Calculations with PBEsol in the unnamed code give the density, density of states near the Fermi level and volume per atom of the 6 crystals of space group C2/m that contain selenium listed here. The mean atomic mass follows from the formula alone and does not come from the calculations.

| crystal | density (g/cm³) | DOS within 0.2 eV of the Fermi level (states/eV per atom) | volume per atom (Å³) | mean atomic mass (u) |
|---|---|---|---|---|
| In2Se3 | 5.8 | 0.108 | 26.83 | 93.3 |
| Ti5Te2Se2 | 6.4 | 0.710 | 18.91 | 72.5 |
| Co3Se4 | 7.6 | 0.794 | 15.29 | 70.4 |
| Ni3Se4 | 7.3 | 0.543 | 15.95 | 70.3 |
| Li2CeYSe4 | 5.0 | 0.849 | 23.00 | 69.8 |
| Cr2CoSe4 | 6.6 | 0.495 | 17.19 | 68.4 |

On the whole, the crystals whose density is higher are those whose volume per atom is smaller. The trend does not hold everywhere. Compared with Li2CeYSe4, In2Se3 has a higher density (5.8 g/cm³ against 5.0 g/cm³), but its volume per atom is larger (26.83 Å³ against 23.00 Å³).

The atoms of In2Se3 have a mean mass of 93.3 u, while those of Li2CeYSe4 average 69.8 u. Because density is the mean atomic mass divided by the volume per atom, this makes In2Se3 the denser of the two, even though its volume per atom is larger. Of the crystals in the table, Co3Se4 has the highest density at 7.6 g/cm³, and Li2CeYSe4 has the lowest, at 5.0 g/cm³.